## Lattice parameter c and volume per atom for crystals with the wurtzite structure

Below you will find 16 crystals with the wurtzite structure. Their lattice parameter c and volume per atom were computed with SevenNet-0 in SevenNet.

```
crystal	c (Å)	volume per atom (Å³)
GaN	5.2415	11.7
ZnO	5.2995	12.4
InC	5.9088	17.5
PbS	6.0151	33.5
BeSe	6.0432	17.5
NbN	6.1416	13.4
AlP	6.3583	20.8
GaP	6.3706	20.9
MnS	6.5286	22.6
MgS	6.5348	23.1
CuBr	6.6485	23.1
SiSn	7.0060	27.7
CuI	7.0117	27.8
InAs	7.1583	29.6
GeSn	7.1706	30.0
AlSb	7.2148	30.3
```

PbS comes out on top in volume per atom, at 33.5 Å³, while GaN sits at the bottom with 11.7 Å³. On the whole, a larger lattice parameter c goes with a larger volume per atom in this table. Expect some exceptions. An example that breaks the pattern: CuBr (lattice parameter c 6.6485 Å, volume per atom 23.1 Å³) and PbS (lattice parameter c 6.0151 Å, volume per atom 33.5 Å³). Although the lattice parameter c of CuBr is larger, its volume per atom is smaller. Compare PbS and BeSe. Their lattice parameter c is close (6.0151 Å versus 6.0432 Å), while their volume per atom is not (33.5 Å³ versus 17.5 Å³).